I have now computed minimum direct gap and ionisation energy for 13 films that contain silicon with revTPSS, running VASP 6.6.1, and the results are collected in the following table. The crystal structures used here had already been relaxed with PBEsol before I ran these calculations.

```
crystal,crystal structure,film,minimum direct gap (eV),ionisation energy (eV)
SiGeO4(110),C222_1,15.0 Å,4.51,8.3
SiO2(0001),P3_121,9.1 Å,4.01,8.4
NaSi2N3(110),Cmc2_1,9.5 Å,3.43,4.4
MgSiO3(100),–,"10 Å, Si at the surface",3.42,6.5
Si5Se2O8(0001),–,"9 Å, Se at the surface",2.68,6.6
Mg2SiSnO6(100),–,"10 Å, Sn at the surface",2.51,6.4
SiGe(110),zinc blende,"3.9 Å, H-capped",2.21,5.1
Si3N4(0001),–,"7 Å, N at the surface",2.07,5.8
Si2GeN4(010),P2_1/m,6.0 Å,1.85,6.2
SnSiO4(010),Cmmm,16.1 Å,1.73,7.1
Si15Sb2N18(0001),–,"7 Å, Sb at the surface",1.64,5.3
HfSiO4(010),Cmmm,13.0 Å,1.60,7.3
TiSiO4(100),Cmmm,15.6 Å,1.07,7.5
```

- Of the crystals in the table, SiO2(0001) has the highest ionisation energy (8.4 eV) and NaSi2N3(110) the lowest ionisation energy (4.4 eV).
- Knowing the ionisation energy of a crystal here tells me little about its minimum direct gap.
- Among the crystals that contain oxygen, 8 in all, the ionisation energy averages 7.3 eV, against 5.4 eV for the others.